Crystals of space group I-42m: volume per atom, effective electron mass, density and band gap

This table holds volume per atom, effective electron mass, density and band gap for 11 crystals of space group I-42m, all calculated in VASP 6.6.1 at the PBE level.

\begin{tabular}{lrrrr}
\hline
crystal & volume per atom (Å³) & electron mass (mₑ) & density (g/cm³) & band gap (eV) \\
\hline
BaZrAl2S6 & 20.23 & 0.65 & 3.898 & 0.4 \\
Si7Sn & 22.02 & 0.27 & 2.971 & 0.5 \\
ZnAg2GeS4 & 22.05 & 0.12 & 4.537 & 0.5 \\
Ga4As3P & 22.97 & 0.03 & 4.832 & 0.5 \\
Al4As3N & 19.35 & 0.15 & 3.719 & 0.7 \\
ZnIn2Se4 & 28.51 & 0.11 & 5.084 & 0.8 \\
Zn4TeSe2S & 24.05 & 0.10 & 4.999 & 1.2 \\
K2Li2HfTiN4 & 16.52 & 0.73 & 3.765 & 2.0 \\
SrZrAl2O6 & 10.44 & 1.34 & 5.232 & 2.8 \\
NaLaZr2O6 & 13.79 & 1.23 & 5.301 & 3.7 \\
NaLaHf2O6 & 13.48 & 1.53 & 7.577 & 3.9 \\
\hline
\end{tabular}

Effective electron mass and volume per atom tend to move in opposite directions: where effective electron mass is larger, volume per atom is usually smaller. An exception: ZnIn2Se4 has a larger effective electron mass than Ga4As3P (0.11 mₑ, 0.03 mₑ), while its volume per atom of 28.51 Å³ is larger than the 22.97 Å³ of Ga4As3P. At the top of the volume per atom range is ZnIn2Se4 with 28.51 Å³. At the bottom is SrZrAl2O6 with 10.44 Å³. PBE tends to give band gaps below the measured values.